We calculated the density and mean nearest-neighbour distance of 17 crystals that contain germanium with SevenNet-l3i5+D3(BJ), using SevenNet. The results are listed below.

\begin{tabular}{lrrr}
\hline
crystal & structure & density (g/cm³) & mean nearest-neighbour distance (Å) \\
\hline
GeAs & C2/m & 5.378 & 2.4735 \\
Si5GeN8 & Pm & 3.588 & 1.7407 \\
SiGeSnN4 & Pm & 4.957 & 1.8196 \\
Ge3N4 & I-43d & 5.712 & 1.8535 \\
CdAu2GeSe4 & I-42m & 7.046 & 2.5074 \\
GeSn3O8 & Immm & 6.582 & 1.9801 \\
ZrSi4GeN8 & R3m & 4.855 & 1.8629 \\
ZnAu2GeS4 & I-42m & 6.398 & 2.3462 \\
GeSn3Bi4O14 & R-3m & 8.374 & 2.0937 \\
SiGe2SnO8 & Immm & 5.918 & 1.8553 \\
Sc2TiGeO7 & Cmc2\_1 & 4.458 & 1.9034 \\
Si2GeSn3N8 & Pm & 5.143 & 1.8462 \\
GeSn2N4 & Pm & 5.738 & 1.9490 \\
SiGe5N8 & Pm & 4.927 & 1.8107 \\
GeO2 & P3\_121 & 4.208 & 1.7592 \\
Ru2SiGe & P2\_1 & 9.317 & 2.4259 \\
GeSnO4 & P-42\_1m & 6.444 & 1.9404 \\
\hline
\end{tabular}

Of all entries, CdAu2GeSe4 has the largest mean nearest-neighbour distance (2.5074 Å) and Si5GeN8 the smallest mean nearest-neighbour distance (1.7407 Å). There is a tendency for the mean nearest-neighbour distance to be larger when the density is higher.

GeSnO4 and GeAs run counter to this tendency. The density of GeSnO4 (6.444 g/cm³) exceeds that of GeAs (5.378 g/cm³), whereas the mean nearest-neighbour distance of GeSnO4 (1.9404 Å) is smaller than that of GeAs (2.4735 Å). Si2GeSn3N8 and Sc2TiGeO7 also go against the tendency. With 5.143 g/cm³, Si2GeSn3N8 has a higher density than Sc2TiGeO7 with 4.458 g/cm³. Its mean nearest-neighbour distance is nevertheless smaller: 1.8462 Å against 1.9034 Å. The calculations do not tell us if every crystal here can be made. Some of them have not been made and exist only on paper.